### Crystals of four elements: density of states near the Fermi level and Fermi velocity

Here we list density of states near the Fermi level and Fermi velocity for 9 crystals of four elements. The calculations used vdW-DF and were run in SIESTA. The structures used here come from an earlier relaxation with PBE. The mean atomic mass is not a calculated result. It follows from the formula.

| crystal | structure | DOS within 0.2 eV of the Fermi level (states/eV per atom) | mean atomic mass (u) | mean Fermi velocity (×10⁵ m/s) |
|---|---|---|---|---|
| AlGaSbN | P3m1 | 0.2 | 58.12 | 8.58 |
| TiTaSiC | R3m | 0.6 | 67.23 | 4.26 |
| TaVSiC | R3m | 0.9 | 68.00 | 3.41 |
| AlInSbN | P3m1 | 0.2 | 69.39 | 4.53 |
| ZrHfCN | R3m | 0.2 | 73.93 | 8.35 |
| ZrTaSiC | R3m | 0.6 | 78.07 | 3.98 |
| TaNbSiC | R3m | 0.7 | 78.49 | 4.90 |
| TaCoIrRu | Pmmm | 0.8 | 133.29 | 3.96 |
| TaCoRhIr | Pmmm | 0.6 | 133.75 | 4.04 |

Sorting by density of states near the Fermi level roughly reverses the order by Fermi velocity. Crystals with a higher density of states near the Fermi level mostly have a lower Fermi velocity. TaNbSiC is an exception. Its density of states near the Fermi level is higher than that of TiTaSiC (0.7 states/eV per atom against 0.6 states/eV per atom). Yet its Fermi velocity is higher: 4.90 ×10⁵ m/s against 4.26 ×10⁵ m/s.